Films that contain calcium and their calculated minimum direct gap and electron affinity

For 6 films that contain calcium, the minimum direct gap and electron affinity were calculated with SCAN using VASP 6.6.1, and the results are collected in the table below. Prior to these calculations, the crystal structures were relaxed with PBEsol.

| crystal | crystal structure | film | minimum direct gap (eV) | electron affinity (eV) |
|---|---|---|---|---|
| Ca2SbBr(11-20) | P-6m2 | 7.9 Å | 1.651 | 2.54 |
| CaH2(010) | Pnma | 5.3 Å | 3.780 | 0.83 |
| SrCaS2(110) | – | 8 Å, Ca at the surface | 2.926 | 2.13 |
| SrCaH4(010) | Pmc2_1 | 20.8 Å | 3.291 | 0.79 |
| CaMg2Bi2(0001) | P-3m1 | 22.8 Å | 0.808 | 3.01 |
| Ca2BrN(11-20) | R-3m | 7.3 Å | 1.576 | 1.54 |

Among these crystals, the electron affinity is largest for CaMg2Bi2(0001) (3.01 eV) and smallest for SrCaH4(010) (0.79 eV). As a general tendency, rather than a rule, the crystals with a larger minimum direct gap are those with a smaller electron affinity. The tendency does not hold for Ca2SbBr(11-20) and Ca2BrN(11-20). The minimum direct gap is 1.651 eV for Ca2SbBr(11-20) and 1.576 eV for Ca2BrN(11-20), but the electron affinity of Ca2SbBr(11-20), 2.54 eV, is larger than the 1.54 eV of Ca2BrN(11-20).